This table covers 7 crystals of two elements. For each it gives net spin moment per atom and mean nearest-neighbour distance, as calculated with SOGGA using VASP 6.6.1.

```
crystal	net moment per atom (μB)	mean nearest-neighbour distance (Å)
NiCu (P-6m2)	0.267	2.455
TiCo3 (Cu3Au type)	0.605	2.500
TaCo5 (C2/m)	0.825	2.418
CoNi3 (Cu3Au type)	0.902	2.442
Mn3Ge (P6_3/mmc)	1.107	2.475
CoO (rock salt)	1.345	2.075
MnSe (NiAs type)	1.860	2.568
```

The net spin moment per atom and the mean nearest-neighbour distance show no clear relation here. MnSe has the largest net spin moment per atom in the table, 1.860 μB. NiCu has the smallest net spin moment per atom, 0.267 μB.